Crystals that contain tin: formation energy, mean nearest-neighbour distance and effective electron mass

Below are formation energy, mean nearest-neighbour distance and effective electron mass of 12 crystals that contain tin. All values were calculated with PBEsol using GPAW.

```
crystal             formation energy (eV/atom)  mean nearest-neighbour distance (Å)  electron mass (mₑ)
Cs2SnPbCl6 (Fm-3m)                      -1.530                               2.9894                0.20
SrSnO3 (I4/mcm)                         -2.324                               2.1578                0.29
SiSnC2 (R3m)                             0.395                               1.9509                0.31
SiSnSe2S2 (P1)                          -0.428                               2.2346                0.33
Si3SnO8 (Immm)                          -2.375                               1.8089                0.34
Si5Ge2SnC4 (R3)                          0.282                               2.0153                0.35
Sr2ZrSnO6 (Fm-3m)                       -2.845                               2.2077                0.37
Si5SnC6 (P31m)                          -0.053                               1.9079                0.39
Li2MgSnS4 (Pc)                          -1.066                               2.4090                0.41
SnPbBi2O6 (Pmm2)                        -1.176                               2.1361                0.57
Si2GeSnO8 (P3)                          -2.092                               1.6642                0.62
CsRbSnF6 (P3m1)                         -2.773                               2.2156                0.65
```

The effective electron mass and the formation energy do not follow each other in any clear way here. 3 entries contain carbon. Their formation energy averages 0.208 eV/atom, compared with -1.845 eV/atom for the others. SiSnC2 has the highest formation energy in the table, 0.395 eV/atom, and Sr2ZrSnO6 the lowest, -2.845 eV/atom.